Calculated surface energy and band gap of films with (001) faces

This page collects calculated surface energy and band gap for 7 films with (001) faces. The calculations used revPBE as implemented in SIESTA.

```
crystal      crystal structure    film  surface energy (J/m²)  band gap (eV)
Sr2VO4(001)             I4/mmm  19.2 Å                    0.6            0.0
TiO2(001)                 C2/m  12.5 Å                    0.3            2.5
HfO2(001)               rutile   8.1 Å                    1.9            3.3
PdSn4(001)                Ccce   9.8 Å                    0.6            0.0
NaBiO2(001)               C2/c   4.8 Å                    0.2            2.3
Ti2N(001)               rutile   7.5 Å                    2.6            0.0
AuSn4(001)                Ccce  10.0 Å                    0.4            0.0
```

The surface energy is highest for Ti2N(001) and lowest for NaBiO2(001), with values of 2.6 J/m² and 0.2 J/m². The band gap varies without a clear pattern when the crystals are ordered by surface energy.